### Films that contain aluminium: electron affinity and band gap

We calculated the electron affinity and band gap of 18 films that contain aluminium. The method was HSE06@PBE, and the program was GPAW 26.7.0. The structures used here come from an earlier relaxation with r2SCAN.

```json
[
  {"crystal": "Al4AsP3(010)", "crystal structure": "Cm", "film": "9.8 Å", "electron affinity (eV)": 4.3, "band gap (eV)": 1.7},
  {"crystal": "AlBN2(11-20)", "crystal structure": "R3m", "film": "4.3 Å", "electron affinity (eV)": 3.3, "band gap (eV)": 2.5},
  {"crystal": "Al2B3As5(100)", "crystal structure": "C2", "film": "12.4 Å", "electron affinity (eV)": 3.5, "band gap (eV)": 1.4},
  {"crystal": "AlGaInAs3(11-20)", "crystal structure": "P3m1", "film": "8.3 Å", "electron affinity (eV)": 3.7, "band gap (eV)": 1.8},
  {"crystal": "AlInTl2Se4(100)", "crystal structure": "I-42m", "film": "12.0 Å", "electron affinity (eV)": 4.8, "band gap (eV)": 1.4},
  {"crystal": "AlInAs2(100)", "crystal structure": "Pmn2_1", "film": "4.2 Å", "electron affinity (eV)": 3.5, "band gap (eV)": 2.4},
  {"crystal": "AlGa2P3(100)", "crystal structure": "C2", "film": "17.3 Å", "electron affinity (eV)": 4.0, "band gap (eV)": 1.8},
  {"crystal": "GaAlAs2(11-20)", "crystal structure": "P3m1", "film": "4.0 Å", "electron affinity (eV)": 3.4, "band gap (eV)": 2.6},
  {"crystal": "InAlN2(11-20)", "crystal structure": "P3m1", "film": "6.6 Å", "electron affinity (eV)": 4.2, "band gap (eV)": 1.9},
  {"crystal": "Al4GaAs5(010)", "crystal structure": "Cm", "film": "6.0 Å", "electron affinity (eV)": 4.7, "band gap (eV)": 1.0},
  {"crystal": "AlGa4As5(010)", "crystal structure": "Cm", "film": "4.0 Å", "electron affinity (eV)": 3.4, "band gap (eV)": 2.3},
  {"crystal": "AlIn2As3(100)", "crystal structure": "I-4m2", "film": "4.2 Å", "electron affinity (eV)": 3.3, "band gap (eV)": 2.2},
  {"crystal": "GaAlN2(010)", "crystal structure": "Cm", "film": "4.7 Å", "electron affinity (eV)": 3.4, "band gap (eV)": 2.8},
  {"crystal": "AlGa3As3P(010)", "crystal structure": "Cm", "film": "4.0 Å", "electron affinity (eV)": 3.4, "band gap (eV)": 2.4},
  {"crystal": "AlIn2Sb3(11-20)", "crystal structure": "P3m1", "film": "4.5 Å", "electron affinity (eV)": 3.5, "band gap (eV)": 1.7},
  {"crystal": "Al2PN(010)", "crystal structure": "Cm", "film": "10.4 Å", "electron affinity (eV)": 2.8, "band gap (eV)": 3.3},
  {"crystal": "AlGa4P5(100)", "crystal structure": "Imm2", "film": "5.8 Å", "electron affinity (eV)": 4.8, "band gap (eV)": 1.1},
  {"crystal": "AlGa3As2P2(010)", "crystal structure": "Cm", "film": "9.8 Å", "electron affinity (eV)": 4.1, "band gap (eV)": 1.5}
]
```

- The table shows a trend. When the electron affinity is larger, the band gap is mostly smaller.
- Among the departures from this tendency is InAlN2(11-20). Its electron affinity of 4.2 eV exceeds the 3.5 eV of Al2B3As5(100), whereas its band gap (1.9 eV) is larger than the 1.4 eV found for Al2B3As5(100).
- Of all crystals here, Al2PN(010) has the largest band gap. Its value is 3.3 eV. The smallest band gap belongs to Al4GaAs5(010), with 1.0 eV.
- The mean band gap is 2.6 eV for the 4 crystals that contain nitrogen, and 1.8 eV for the rest.